The table lists the density of states near the Fermi level, surface energy, work function and mean nearest-neighbour distance of 8 films with (100) faces, calculated with PW91 in SIESTA 5.4.2.

```
crystal,crystal structure,film,DOS within 0.2 eV of the Fermi level (states/eV per atom),surface energy (J/m²),work function (eV),mean nearest-neighbour distance (Å)
HfTiN(100),Pmn2_1,4.7 Å,1.02,2.5,3.0,2.0296
TiCu(100),P4/nmm,9.4 Å,0.85,2.2,3.1,2.5693
Li2NiAuO4(100),I-4m2,10.8 Å,0.43,0.3,5.0,1.9945
Al2CuAg(100),Imm2,4.4 Å,0.51,1.2,4.2,2.5739
TiPdSi2(100),Pmn2_1,7.8 Å,0.53,1.1,4.5,2.5099
MnO2(100),rutile,8.9 Å,0.28,1.0,6.8,1.8548
CuAu3Sn4(100),C2/m,16.5 Å,0.46,0.9,4.2,2.7327
Ni3Mo(100),Pmmn,8.5 Å,0.97,2.4,4.8,2.4844
```

The work function and the density of states near the Fermi level tend to run in opposite directions: a larger work function usually comes with a lower density of states near the Fermi level. Ni3Mo(100) and Al2CuAg(100) run against this tendency. The work function is 4.8 eV for Ni3Mo(100) and 4.2 eV for Al2CuAg(100), but the density of states near the Fermi level of Ni3Mo(100), 0.97 states/eV per atom, is higher than that of Al2CuAg(100), 0.51 states/eV per atom.